# Calculated maximum shift of a host atom and outward shift of the neighbours for molybdenum vacancies

For 8 molybdenum vacancies I calculated the maximum shift of a host atom and outward shift of the neighbours with PBE, using Quantum ESPRESSO 7.5. The results are in the table below.

```
crystal,crystal structure,defect,max. shift of a host atom (Å),mean outward shift of neighbours (Å)
W2MoSi6,C222,"Mo vacancy, cell of 35 atoms",0.12,-0.08
MoSe2,–,"Mo vacancy, sheet, cell of 35 atoms",0.04,-0.04
Mo3B2,P4/mbm,"Mo vacancy (6-fold site), cell of 29 atoms",0.06,-0.03
GaMo3,Pm-3n,"Mo vacancy, cell of 31 atoms",0.09,-0.01
MoS2,–,"Mo vacancy, sheet, cell of 35 atoms",0.04,0.01
WMoN2,P-6m2,"Mo vacancy, +1% biaxial strain in the (0001) plane, cell of 35 atoms",0.15,0.04
TaMoN2,P-3m1,"Mo vacancy, cell of 35 atoms",0.16,0.05
Mo2N,P6_3/mmc,"Mo vacancy, cell of 23 atoms",0.18,0.06
```

Where the outward shift of the neighbours is larger, the maximum shift of a host atom is usually larger too. One case against the trend: for the Mo vacancy in MoS2 the outward shift of the neighbours is 0.01 Å and the maximum shift of a host atom is 0.04 Å, for the Mo vacancy in W2MoSi6 the outward shift of the neighbours is −0.08 Å and the maximum shift of a host atom is 0.12 Å. The larger outward shift of the neighbours here comes with the smaller maximum shift of a host atom. Mean maximum shift of a host atom: 0.16 Å for the 3 crystals that contain nitrogen, 0.07 Å for all others.